We calculate the density and mean nearest-neighbour distance of 14 crystals that contain oxygen with SevenNet-0, running SevenNet, and collect the results in this table. The mean atomic mass column needs only the formula of each crystal, not a calculation.

| crystal | density (g/cm³) | mean atomic mass (u) | mean nearest-neighbour distance (Å) |
|---|---|---|---|
| BaHf2PbO6 (Amm2) | 9.003 | 79.75 | 2.197 |
| Rb2Sn2O5 (P4/mmm) | 5.311 | 54.26 | 2.246 |
| SrO (rock salt) | 4.871 | 51.81 | 2.604 |
| GaInCdO4 (Imma) | 6.486 | 51.56 | 2.088 |
| HfVO4 (Cmmm) | 7.032 | 48.90 | 1.983 |
| SrLiLaNb3O9 (P3m1) | 5.396 | 43.75 | 2.140 |
| Zr2TiO6 (I4/mmm) | 5.607 | 36.26 | 2.175 |
| Co2CuO4 (spinel) | 6.120 | 35.06 | 1.924 |
| ScAlGa2O6 (Cm) | 4.586 | 30.74 | 1.888 |
| ScAlGa2O6 (R3) | 5.024 | 30.74 | 1.937 |
| Y2Si3N4O3 (P-42_1m) | 4.194 | 30.51 | 1.804 |
| ScFeO3 (R3c) | 4.390 | 29.76 | 2.003 |
| Mg2ZrTiO6 (P4/mmm) | 3.675 | 28.37 | 2.088 |
| Mg3ZnSO3 (Amm2) | 3.949 | 27.29 | 2.168 |

The density and the mean atomic mass tend to rise together: a higher density usually comes with a higher mean atomic mass. The tendency does not hold for Co2CuO4 and SrO. Although Co2CuO4 has a higher density (6.120 g/cm³, against 4.871 g/cm³ for SrO), its mean atomic mass of 35.06 u is lower than the 51.81 u of SrO. Although its atoms are heavier, SrO is less dense than Co2CuO4, because each atom takes up more room: 17.7 Å³ against 9.5 Å³.